For 14 crystals of space group Pmm2, the table gives the minimum direct gaps as calculated in GPAW 26.7.0 at the PBEsol level. All structures had been relaxed beforehand with PBE. No calculation is needed for the mean atomic mass, since the formula determines it.

```
crystal      mean atomic mass (u)  minimum direct gap (eV)
BaZr2GeO6                    48.8                     3.35
Cs2Pb2I3Cl3                 116.7                     1.77
WMoO6                        47.0                     0.63
CaZr2PbO6                    52.6                     3.21
BaZr2PbO6                    62.3                     3.46
YSc2InN4                     43.7                     0.70
Ba2HfTiO6                    59.7                     2.70
Sr2ZrTiO6                    41.0                     2.83
Cs2Pb2I3Br3                 130.1                     1.54
HfTiSn2O6                    56.0                     1.59
TaSn2BiO6                    72.3                     1.86
Pb8Te3Se3S2                 146.3                     0.57
BaMgTi2O6                    35.3                     3.00
MgZn2O3                      33.8                     1.21
```

The minimum direct gap is largest for BaZr2PbO6, at 3.46 eV, and smallest for Pb8Te3Se3S2, at 0.57 eV. The mean atomic mass does not follow the minimum direct gap in any clear way here. The mean minimum direct gap is 3.21 eV among the 4 crystals that contain zirconium and 1.56 eV among the rest.

Not all of these crystals are necessarily possible to make, and calculations of this kind cannot decide this. Some exist only on paper.